The table lists the volume per atom, transverse speed of sound and density of 8 crystals of space group Fm-3m, calculated with SevenNet-0 in SevenNet.

```
crystal	volume per atom (Å³)	transverse speed of sound (km/s)	density (g/cm³)
K2SiF6	15.704	2.0	2.59
Ca6SnO8	14.794	4.0	3.65
Ba2ZrTaO6	14.772	3.2	7.23
Ba2TaRuO6	13.831	2.8	7.84
Ag2SiF6	13.639	1.1	4.84
TiTaPb2O6	13.180	2.8	9.31
K2LiAlF6	12.697	2.9	2.96
SrTi2PbO6	12.397	3.7	6.52
```

The volume per atom and the transverse speed of sound did not appear to be related in any clear way here.